Computed surface energy and mean nearest-neighbour distance of films with (100) faces

This file holds surface energy and mean nearest-neighbour distance for 9 films with (100) faces. The values come from PBEsol calculations run in SIESTA 5.4.2.

```
crystal,crystal structure,film,surface energy (J/m²),mean nearest-neighbour distance (Å)
Cd2TeSe(100),P4/nmm,6.2 Å,0.62,2.778
Zr2Pd(100),I4/mmm,6.6 Å,2.21,2.742
RhRu5(100),C2/m,6.5 Å,2.98,2.609
KNi2Se2(100),I4/mmm,5.8 Å,0.67,2.470
Fe2Co(100),Fmmm,4.2 Å,3.24,2.362
NiGe(100),Pnma,10.6 Å,2.12,2.358
In2BAsP2(100),I-4m2,5.7 Å,0.63,2.310
MgF2(100),rutile,9.3 Å,0.89,1.971
TiO2(100),P4_2/mnm,4.6 Å,0.84,1.818
```

The mean nearest-neighbour distance does not follow the surface energy in any clear way in these data. Among these crystals, the mean nearest-neighbour distance of Cd2TeSe(100) is largest, at 2.778 Å. The mean nearest-neighbour distance of TiO2(100) is smallest, at 1.818 Å.